The table lists the formation energy and band gap of 18 crystals of space group P4/nmm, calculated at the vdW-DF-cx level with SIESTA 5.4.2.

| crystal | formation energy (eV/atom) | band gap (eV) |
|---|---|---|
| BaZnAsF | -2.0495 | 0.377 |
| BaCdAsF | -2.0388 | 1.025 |
| LiZrPb2 | -0.1323 | 0.000 |
| ZrCuPb2 | -0.0210 | 0.000 |
| ZrPdPb2 | -0.2561 | 0.000 |
| CuSe | 0.0190 | 0.000 |
| ZnGeO2 | -1.1677 | 1.286 |
| LiLaSO | -2.6793 | 3.164 |
| CaHfN2 | -1.8201 | 1.674 |
| MgPbO2 | -1.7854 | 1.650 |
| LiTlSO | -0.7320 | 0.000 |
| BaMgAsF | -2.2550 | 1.728 |
| TiCu | -0.1424 | 0.000 |
| CuGeO2 | -0.8020 | 0.000 |
| HfPbN2 | -1.0665 | 0.645 |
| BaHgAsF | -1.9687 | 0.000 |
| ZrAuPb2 | -0.1400 | 0.000 |
| GeSnO2 | -1.2835 | 0.753 |

The data indicate an inverse tendency: where the band gap is larger, the formation energy is mostly lower. This tendency is not without exceptions. Although HfPbN2 has the larger band gap (0.645 eV against 0.000 eV for BaHgAsF), its formation energy of -1.0665 eV/atom is higher than that of BaHgAsF, -1.9687 eV/atom. Similarly, ZnGeO2 and BaZnAsF depart from the trend: although the band gap of ZnGeO2 is larger (1.286 eV compared with 0.377 eV), its formation energy is higher (-1.1677 eV/atom versus -2.0495 eV/atom). Substitution down a single group, as in BaZnAsF -2.0495 eV/atom, BaCdAsF -2.0388 eV/atom, BaHgAsF -1.9687 eV/atom, raises the formation energy at each step. The 4 crystals that contain zirconium have a mean formation energy of -0.1373 eV/atom, compared with -1.4123 eV/atom for the remaining entries. Of all entries, CuSe shows the highest formation energy, 0.0190 eV/atom, whereas the formation energy of LiLaSO, -2.6793 eV/atom, is the lowest.